Results on maximum shift of a host atom and outward shift of the neighbours for silicon vacancies

For 11 silicon vacancies, maximum shift of a host atom and outward shift of the neighbours were calculated with the unnamed plane-wave code at the PBEsol level, and the results are collected below.

| crystal | crystal structure | defect | max. shift of a host atom (Å) | mean outward shift of neighbours (Å) |
|---|---|---|---|---|
| BaPtSi3 | I4mm | Si vacancy (5-fold site), cell of 24 atoms | 0.332 | 0.32 |
| HfSiO4 | I4_1/a | Si vacancy, cell of 23 atoms | 0.201 | 0.19 |
| CoNi3Si8 | Cmmm | Si vacancy (next to 4 Ni), cell of 23 atoms | 0.060 | 0.03 |
| Ti3NiSi4 | Pm | Si vacancy (next to 2 Ni, 2 Si and 5 Ti), cell of 31 atoms | 0.150 | -0.02 |
| ZrTiSi4 | Amm2 | Si vacancy (site 4 of 4), cell of 53 atoms | 0.093 | -0.03 |
| RuWSi | P-62m | Si vacancy (9-fold site), cell of 26 atoms | 0.410 | -0.15 |
| HfCoNiSi2 | C2/m | Si vacancy (next to 1 Co, 3 Ni and 1 Si), cell of 29 atoms | 0.319 | -0.16 |
| Si2Ge3Sn | I-4m2 | Si vacancy, +1% biaxial strain in the (001) plane, cell of 53 atoms | 0.470 | -0.30 |
| SiGe3 | P-4m2 | Si vacancy, cell of 31 atoms | 0.372 | -0.35 |
| Si5Ge7 | C2 | Si vacancy (next to 4 Ge), cell of 35 atoms | 0.547 | -0.36 |
| Si9C | R3m | Si vacancy (site 6 of 9), cell of 39 atoms | 0.917 | -0.36 |

- Ranked by maximum shift of a host atom, the Si vacancy in Si9C stands at the top with 0.917 Å and the Si vacancy in CoNi3Si8 at the bottom with 0.060 Å.
- Looking across the table, maximum shift of a host atom tends to fall as outward shift of the neighbours rises, although the trend is not strict.
- Against this trend, the Si vacancy in BaPtSi3 has a larger outward shift of the neighbours than the Si vacancy in ZrTiSi4 (0.32 Å and -0.03 Å), but its maximum shift of a host atom of 0.332 Å is larger than the 0.093 Å of the Si vacancy in ZrTiSi4.